## Calculated degree of spin polarisation near the Fermi level, volume per atom and density: crystals of space group P4/nmm

For 7 crystals of space group P4/nmm, we calculated the degree of spin polarisation near the Fermi level, volume per atom and density with PBE, using the unnamed plane-wave code. The results are collected in the table.

| crystal | degree of spin polarisation (%) | volume per atom (Å³) | density (g/cm³) |
|---|---|---|---|
| TiCo | 28.9 | 13.6 | 6.5 |
| TmCuAs2 | 78.9 | 18.8 | 8.4 |
| YTiSi | 10.3 | 20.6 | 4.4 |
| DyTiSi | 60.4 | 20.8 | 6.3 |
| CeMgBiSb | 83.4 | 28.4 | 7.2 |
| PrSbTe | 92.3 | 30.1 | 7.2 |
| SmSbTe | 81.0 | 30.3 | 7.3 |

Crystals with a larger volume per atom tend to have a higher degree of spin polarisation near the Fermi level as well. YTiSi and TiCo go against this tendency. The volume per atom is 20.6 Å³ for YTiSi and 13.6 Å³ for TiCo, so it is larger for YTiSi, but the degree of spin polarisation near the Fermi level of YTiSi is lower: 10.3 % compared with 28.9 %. With 92.3 %, the degree of spin polarisation near the Fermi level of PrSbTe is the highest in this table. The degree of spin polarisation near the Fermi level of YTiSi, 10.3 %, is the lowest.